For 12 crystals that contain gallium, the mean nearest-neighbour distances were computed at the MACE-MPA-0 level with MACE 0.3.16. The results are collected in the table. Unlike the other values, the mean atomic mass follows from the chemical formula.

```
crystal      structure  mean atomic mass (u)  mean nearest-neighbour distance (Å)
TaGa            P4/mmm                   125                                2.832
Ga5Sb2As3          R3m                    82                                2.525
Al2GaSb3          Imm2                    81                                2.684
GaIn3SbP3          R3m                    79                                2.527
Ga3In2As3N2       Imm2                    69                                2.306
Zn2GaAgS4          I-4                    55                                2.363
Ca2GaAuO4       P4/mmm                    51                                2.197
Al2GaIn3O9       P-3m1                    41                                1.978
Ga2B3As2N3          Cm                    36                                1.745
AlGaSiO           P3m1                    35                                2.084
Al4GaP5            R3m                    33                                2.377
Li3Al2GaO6        P31m                    20                                1.800
```

The mean nearest-neighbour distance is mostly larger where the mean atomic mass is higher. This tendency is not followed by Ca2GaAuO4 and Al4GaP5. Although Ca2GaAuO4 has the higher mean atomic mass (51 u against 33 u), its mean nearest-neighbour distance is smaller (2.197 Å against 2.377 Å). Among the crystals listed, TaGa has the largest mean nearest-neighbour distance, at 2.832 Å, and Ga2B3As2N3 the smallest, at 1.745 Å.